**The Young's modulus, elastic constant C44 and band gap of crystals that contain sodium from calculation**

This table covers 9 crystals that contain sodium. For each of them it gives the Young's modulus, elastic constant C44 and band gap. The values come from PW91 calculations run in SIESTA.

\begin{tabular}{lrrrr}
\hline
crystal & structure & Young's modulus (GPa) & C44 (GPa) & band gap (eV) \\
\hline
Cs2NaInF6 & Fm-3m & 52.90 & 21.75 & 5.2 \\
Na3LiBr4 & P-43m & 4.31 & 1.57 & 4.4 \\
Na3LiI4 & P-43m & 1.69 & 0.35 & 4.0 \\
Na3BrCl2 & P-6m2 & 24.02 & 5.06 & 4.0 \\
NaLiS & half-Heusler & 37.46 & 10.03 & 3.1 \\
Na3CuI4 & P-43m & 6.24 & 2.56 & 2.4 \\
Na3CuCl4 & P-43m & 7.66 & 4.13 & 2.0 \\
Na3CuBr4 & P-43m & 2.55 & 0.58 & 1.9 \\
NaBiTe2 & R-3m & 43.05 & 20.87 & 1.1 \\
\hline
\end{tabular}

The order by Young's modulus and the order by elastic constant C44 are identical for every crystal in the table.